Computed longitudinal speed of sound and effective electron mass for crystals of four elements

Here are 11 crystals of four elements. Their longitudinal speed of sound and effective electron mass were calculated with PBEsol in CP2K.

| crystal | structure | longitudinal speed of sound (km/s) | electron mass (mₑ) |
|---|---|---|---|
| Si2GeSnO8 | Pmmm | 8.60 | 0.261 |
| SiGeSn2O8 | Immm | 7.39 | 0.186 |
| CaTaNO2 | P4/mmm | 7.35 | 0.358 |
| AlGaIn2O6 | R3 | 6.86 | 0.218 |
| Ba2NbGaO6 | P4/mmm | 6.61 | 0.404 |
| CaCdSn2O6 | R3 | 5.71 | 0.232 |
| K2SrC2O6 | R-3m | 5.02 | 0.697 |
| AlIn2As2P | Imm2 | 4.74 | 0.040 |
| SrCa2AsBr3 | P4/mmm | 4.18 | 0.362 |
| BaSr3Sb2O | I4mm | 3.85 | 0.139 |
| CsKIBr | P4mm | 2.21 | 0.360 |

- The longitudinal speed of sound ranges from 2.21 km/s for CsKIBr to 8.60 km/s for Si2GeSnO8.
- There is no clear relation between the effective electron mass and the longitudinal speed of sound in this table.
- Averaged over the 8 crystals that contain oxygen, the longitudinal speed of sound is 6.42 km/s, against 3.71 km/s for the rest.
- Similar effective electron mass does not mean similar longitudinal speed of sound: CaTaNO2 and SrCa2AsBr3 have 0.358 mₑ and 0.362 mₑ, but 7.35 km/s and 4.18 km/s.